Results for band gap, effective electron mass and mean nearest-neighbour distance of crystals that contain phosphorus

The table lists the band gap, effective electron mass and mean nearest-neighbour distance of 15 crystals that contain phosphorus, as calculated with r2SCAN in VASP. The mean atomic mass is included for reference and follows from the formula rather than from the calculations.

```
crystal     structure  band gap (eV)  mean atomic mass (u)  electron mass (mₑ)  mean nearest-neighbour distance (Å)
CaMgPb2P4      P222_1            0.8                 75.33                0.16                                 2.63
Sc2In2P3F3         C2            0.7                 46.95                0.28                                 2.26
Ga2In4As5P         Cm            0.4                 83.69                0.03                                 2.50
MgPbP2          I-42d            0.8                 73.36                0.10                                 2.56
YAlP2            P3m1            1.7                 44.46                0.57                                 2.45
Ca2PBr          P-6m2            1.7                 47.76                0.32                                 2.88
AlGa3Sb3P         R3m            0.3                 79.05                0.16                                 2.51
CdP2           I4_122            1.0                 58.12                0.31                                 2.34
Al3InP4          Amm2            1.7                 39.96                0.33                                 2.39
Zn2SiGeP4          Pc            1.3                 44.42                0.45                                 2.28
GeP2H5CI3        Amm2            1.1                 44.36                0.40                                 1.78
B4As3P          P-43m            1.4                 37.37                0.30                                 2.02
Al5SbAs2P2       Imm2            1.2                 46.85                0.36                                 2.45
ZnAlPS            R3m            2.6                 38.85                0.37                                 2.32
Mg2P2O7          C2/m            6.4                 20.23                0.47                                 1.62
```

Where the mean nearest-neighbour distance is larger, the mean atomic mass is mostly higher too. An exception is found in Ca2PBr and Ga2In4As5P: the mean nearest-neighbour distance of Ca2PBr is larger (2.88 Å against 2.50 Å), yet its mean atomic mass is lower (47.76 u against 83.69 u). Al3InP4 and Sc2In2P3F3 also depart from the tendency. Although a larger mean nearest-neighbour distance is obtained for Al3InP4 (2.39 Å, compared with 2.26 Å for Sc2In2P3F3), its mean atomic mass of 39.96 u is lower than the 46.95 u found for Sc2In2P3F3.